## Maximum shift of a host atom and outward shift of the neighbours of point defects in crystals that contain gallium

Calculated maximum shift of a host atom and outward shift of the neighbours for 9 point defects in crystals that contain gallium. Method: r2SCAN. Code: VASP 6.6.1.

```
crystal     crystal structure                                                       defect  max. shift of a host atom (Å)  mean outward shift of neighbours (Å)
Ga5BP6                   P3m1             B-on-Ga antisite (site 2 of 5), cell of 36 atoms                            0.3                                -0.277
NaGaSe2                I4/mcm                                 Se vacancy, cell of 31 atoms                            0.3                                -0.249
AlGa2InSb4                R3m                   Ga vacancy (site 2 of 2), cell of 31 atoms                            0.3                                -0.208
Al3GaP4                    Cm                    P vacancy (site 2 of 4), cell of 31 atoms                            0.3                                -0.189
Ga2AsP                  P-4m2                                 As vacancy, cell of 31 atoms                            0.2                                -0.166
Al5GaSb2P4                 Cm  Al-on-Sb antisite (next to 3 Al and 1 Ga), cell of 24 atoms                            0.1                                -0.065
AlGa3In4N8               P3m1            Al-on-Ga antisite (site 3 of 3), cell of 48 atoms                            0.1                                -0.057
Li2GaRh                 F-43m                          Rh-on-Ga antisite, cell of 32 atoms                            0.0                                 0.007
Ga6SbAs5                   Cm            Sb-on-As antisite (site 3 of 5), cell of 24 atoms                            0.1                                 0.110
```

The outward shift of the neighbours of the Sb-on-As antisite in Ga6SbAs5 is the largest here, 0.110 Å. That of the B-on-Ga antisite in Ga5BP6 is the smallest, -0.277 Å. As outward shift of the neighbours goes up, maximum shift of a host atom mostly goes down. A few rows do not fit. Compare the Sb-on-As antisite in Ga6SbAs5 and the Rh-on-Ga antisite in Li2GaRh. The Sb-on-As antisite in Ga6SbAs5 has the larger outward shift of the neighbours, 0.110 Å against 0.007 Å. But its maximum shift of a host atom is larger, 0.1 Å against 0.0 Å.